The table below gives distance to the site's neighbours, change in volume per atom and maximum gap near the Fermi level for 6 lutetium-doped crystals, calculated with PBEsol using the unnamed code.

```
crystal,crystal structure,defect,mean distance to neighbours (Å),change in volume (%),max. gap near the Fermi level (eV)
Cu2ZnSnS4,I-4,"Lu-doped, cell of 32 atoms",2.5217,0.4,0.3
CaCdC2O6,R-3,"Lu-doped, cell of 40 atoms",2.2251,1.2,3.2
CdS,wurtzite,"Lu-doped, cell of 36 atoms",2.5424,1.6,1.2
TiO2,P4_2/mnm,"Lu-doped, cell of 24 atoms",2.1521,4.9,2.1
InP,zinc blende,"Lu-doped, cell of 32 atoms",2.6202,0.8,0.8
LaAlO3,R-3c,"Lu-doped, cell of 40 atoms",2.6380,-0.7,4.2
```

- The change in volume per atom and the distance to the site's neighbours mostly move in opposite directions: a larger change in volume per atom usually comes with a smaller distance to the site's neighbours.
- Compare Lu-doped CdS with Lu-doped Cu2ZnSnS4. Although Lu-doped CdS has the larger change in volume per atom (1.6 %, against 0.4 %), its distance to the site's neighbours of 2.5424 Å is larger than the 2.5217 Å of Lu-doped Cu2ZnSnS4.
- The change in volume per atom ranges from −0.7 % for Lu-doped LaAlO3 to 4.9 % for Lu-doped TiO2.